This brief covers 13 point defects in crystals that contain calcium. The defect formation energy and maximum shift of a host atom in the table come from my r2SCAN calculations in VASP 6.6.1.

| crystal | crystal structure | defect | defect formation energy (eV) | max. shift of a host atom (Å) |
|---|---|---|---|---|
| Ca3PI3 | I4_132 | Cu interstitial, cell of 29 atoms | 2.3 | 0.37 |
| Ca2Mg4Bi3As | P3m1 | Bi vacancy (site 3 of 3), cell of 29 atoms | 3.3 | 0.35 |
| CaAgAs | P-62m | As vacancy (next to 6 Ag and 3 Ca), cell of 26 atoms | 2.5 | 0.15 |
| CaCd3 | Cu3Au type | Cd vacancy, cell of 31 atoms | 0.5 | 0.23 |
| CaRh2B2 | Fddd | Ca-on-Rh antisite, cell of 30 atoms | 4.7 | 0.69 |
| CaCl2 | fluorite | O interstitial, cell of 25 atoms | 0.9 | 0.69 |
| CaPd3O4 | Pm-3n | Ca vacancy, cell of 31 atoms | 6.9 | 0.11 |
| Ca2Ge2Sn | P4/mbm | Sn-on-Ca antisite, cell of 30 atoms | 2.6 | 0.04 |
| CaCuSb | P6_3/mmc | H interstitial, cell of 25 atoms | 0.4 | 0.27 |
| CaMg3H8 | Immm | Mg vacancy (site 2 of 2), cell of 23 atoms | 3.4 | 0.83 |
| CaB6 | Pm-3m | B interstitial, cell of 57 atoms | 3.7 | 0.78 |
| Ca3AsCl3 | Pm-3m | Cl-on-As antisite, cell of 28 atoms | 1.6 | 0.09 |
| CaPdPb | P-62m | Pd vacancy (next to 3 Ca and 6 Pb), cell of 26 atoms | 1.3 | 0.16 |

In this table, the maximum shift of a host atom and the defect formation energy show no clear relation. The maximum shift of a host atom is largest for the Mg vacancy in CaMg3H8 and smallest for the Sn-on-Ca antisite in Ca2Ge2Sn, at 0.83 Å and 0.04 Å respectively. Neutral defects only. The energies assume atoms are exchanged with the pure elements.